This entry collects 10 crystals that contain oxygen. For each one, the band gap, formation energy and volume per atom were calculated with PBE+D3(BJ), and the runs were done in VASP.

| crystal | structure | band gap (eV) | formation energy (eV/atom) | volume per atom (Å³) |
|---|---|---|---|---|
| LiLaSO | P4/nmm | 3.2 | −2.62 | 16.951 |
| GdAlO3 | P3m1 | 2.3 | −2.99 | 12.311 |
| TaNbMo2O11 | R3m | 2.4 | −2.35 | 15.645 |
| TaNb2VO10 | Pm | 1.7 | −2.56 | 12.336 |
| ZrHfO4 | P-3m1 | 4.1 | −3.30 | 14.012 |
| Si3Bi2O9 | P6_3/m | 3.5 | −2.32 | 13.862 |
| NbSbO4 | P-6m2 | 0.0 | −1.42 | 13.003 |
| KHg3O2 | Pmma | 0.0 | −0.14 | 26.652 |
| Mn2FeO6 | Cmce | 0.0 | −1.46 | 10.879 |
| Bi2Te2O | P4/nmm | 0.5 | −0.51 | 27.783 |

The formation energy mostly runs against the band gap. Crystals whose band gap is larger generally show a lower formation energy. The trend does not hold for Si3Bi2O9 compared with GdAlO3. Although Si3Bi2O9 has the larger band gap, 3.5 eV against 2.3 eV, its formation energy of −2.32 eV/atom is higher than the −2.99 eV/atom of GdAlO3.